# Mean nearest-neighbour distance and formation energy of crystals of space group P6_3/mmc: Calculated Values

This table covers 12 crystals of space group P6_3/mmc. Their mean nearest-neighbour distance and formation energy come from mBEEF calculations run in VASP. The mean atomic mass column is derived from each formula rather than computed.

```
crystal,mean nearest-neighbour distance (Å),mean atomic mass (u),formation energy (eV/atom)
Ta2Al3Ni,2.5394,83.59,-0.504
RuB2,1.9424,40.90,-0.232
AlCuS2,2.2165,38.66,-0.821
AlAgS2,2.3713,49.74,-0.849
OsB2,1.9493,70.62,-0.112
Ta2Al3Pt,2.5936,106.32,-0.707
Ta2Al3Rh,2.5782,90.96,-0.620
LiAlS2,2.2716,24.51,-1.207
Cu3Au,2.5702,96.90,-0.074
Cu3Pd,2.5523,74.26,-0.104
AlAuS2,2.3126,72.02,-0.835
Ta2Al3Ir,2.5967,105.84,-0.623
```

The largest mean nearest-neighbour distance in the table belongs to Ta2Al3Ir, at 2.5967 Å, and the smallest to RuB2, at 1.9424 Å. Where the mean nearest-neighbour distance is larger, the mean atomic mass is usually higher too. Compare LiAlS2 with RuB2: the mean nearest-neighbour distance is 2.2716 Å against 1.9424 Å, while the mean atomic mass is 24.51 u against 40.90 u, so LiAlS2 has the lower mean atomic mass despite the larger mean nearest-neighbour distance. Replacing one element by the next heavier one in its group does not shift the mean nearest-neighbour distance steadily: AlCuS2 2.2165 Å, AlAgS2 2.3713 Å, AlAuS2 2.3126 Å.